Crystals that contain strontium: volume per atom and band gap

Each of the 11 crystals that contain strontium in the table was calculated with r2SCAN+D3(BJ) in VASP, and the rows give the resulting volume per atom and band gap.

```
crystal	volume per atom (Å³)	band gap (eV)
SrIn4 (I4/mmm)	28.6	0.0
SrBi2S6 (P-31m)	27.6	0.2
SrPbCl4 (P4/nmm)	27.1	3.8
SrBiAsS6 (P312)	25.4	0.2
SrAl4 (I4/mmm)	21.7	0.0
CsSrF3 (cubic perovskite)	21.5	7.2
SrAu5 (P6/mmm)	21.0	0.0
SrTl2O2 (R-3m)	20.7	2.0
SrGa4 (I4/mmm)	20.6	0.0
SrPbH4 (P4/nmm)	14.6	1.0
SrSnO3 (I4/mcm)	13.2	2.6
```

Although SrBi2S6 (27.6 Å³) and SrPbCl4 (27.1 Å³) hardly differ in volume per atom, the band gap is 0.2 eV for the first and 3.8 eV for the second. Between the volume per atom and the band gap, no consistent trend can be seen here.